Mean nearest-neighbour distance and formation energy for a set of crystals that contain silver

With vdW-DF-C09 in SIESTA, the mean nearest-neighbour distance and formation energy were calculated for 8 crystals that contain silver. The table collects the results.

<table>
<tr><th>crystal</th><th>mean nearest-neighbour distance (Å)</th><th>formation energy (eV/atom)</th></tr>
<tr><td>CuAgSi4P6 (Cm)</td><td>2.26</td><td>-0.12</td></tr>
<tr><td>ZnAg2SnS4 (I-42m)</td><td>2.41</td><td>-0.46</td></tr>
<tr><td>Ag3AsSe4 (I-42m)</td><td>2.52</td><td>0.06</td></tr>
<tr><td>AgSbCl4 (P-1)</td><td>2.58</td><td>-0.76</td></tr>
<tr><td>AgBiS2 (Amm2)</td><td>2.64</td><td>-0.29</td></tr>
<tr><td>La2Al4Cu3Ag3 (Amm2)</td><td>2.71</td><td>-0.33</td></tr>
<tr><td>NaAg3I4 (P-43m)</td><td>2.85</td><td>-0.70</td></tr>
<tr><td>LaAg (CsCl type)</td><td>3.22</td><td>-0.16</td></tr>
</table>

Knowing the mean nearest-neighbour distance of a crystal here says little about its formation energy. Of all entries, LaAg has the largest mean nearest-neighbour distance (3.22 Å) and CuAgSi4P6 the smallest (2.26 Å).